# Calculated elastic constant C12, minimum optical phonon frequency and shear modulus of crystals that contain cobalt

For 8 crystals that contain cobalt, the elastic constant C12, minimum optical phonon frequency and shear modulus were calculated with MACE-MPA-0 in MACE. The results follow.

| crystal | structure | C12 (GPa) | min. optical phonon at Γ (cm⁻¹) | shear modulus (GPa) |
|---|---|---|---|---|
| CoPdRu2Si8 | R3m | 135 | 42 | 11.04 |
| CoCuIr4O8 | F-43m | 145 | 64 | 3.94 |
| Ga2Fe3Co3Ni2 | P4mm | 151 | 83 | 77.14 |
| Fe3Co3PtW | P-4m2 | 180 | 88 | 79.42 |
| CoPdSi4 | I4_1/amd | 163 | 92 | 19.27 |
| Mn2CoNi2 | I4mm | 79 | 99 | 86.51 |
| MnCo6Pt | P4/mmm | 61 | 101 | 94.53 |
| FeCo2SnC | P4/mmm | 130 | 130 | 94.12 |

At the two ends of the range in shear modulus stand MnCo6Pt, with 94.53 GPa, and CoCuIr4O8, with 3.94 GPa. A higher minimum optical phonon frequency generally goes with a higher shear modulus.

An exception is CoCuIr4O8. With a higher minimum optical phonon frequency than CoPdRu2Si8 (64 cm⁻¹ and 42 cm⁻¹), it has the lower shear modulus (3.94 GPa and 11.04 GPa). The 3 crystals that contain iron have a mean shear modulus of 83.56 GPa, against 43.06 GPa for the others.